Computed with PET-OMat-S (UPET 0.3.1): maximum zone-centre phonon frequency without LO shift and formation energy for 12 crystals of space group P-4m2 that contain selenium.

```
crystal     max. phonon at Γ, no LO shift (cm⁻¹)  formation energy (eV/atom)
Cd2SeS                                       236                       -0.63
ZnCdSe2                                      185                       -0.65
Li2VSe2                                      366                       -0.84
Cd2TeSe                                      153                       -0.53
HfTiSe4                                      237                       -0.88
ZnHgSe2                                      199                       -0.43
Mg4TeSeS2                                    355                       -1.21
Pb2TeSe                                      117                       -0.32
Hf2SiGeSe2                                   301                       -0.95
HgCdSe2                                      165                       -0.41
Zn4TeSeS2                                    295                       -0.67
MgZn3Se4                                     319                       -0.84
```

The highest formation energy belongs to Pb2TeSe (-0.32 eV/atom) and the lowest to Mg4TeSeS2 (-1.21 eV/atom). Where the formation energy is higher, the maximum zone-centre phonon frequency without LO shift is mostly lower. Li2VSe2 breaks the pattern relative to Hf2SiGeSe2, with a higher formation energy (-0.84 eV/atom vs -0.95 eV/atom) but a higher maximum zone-centre phonon frequency without LO shift (366 cm⁻¹ vs 301 cm⁻¹).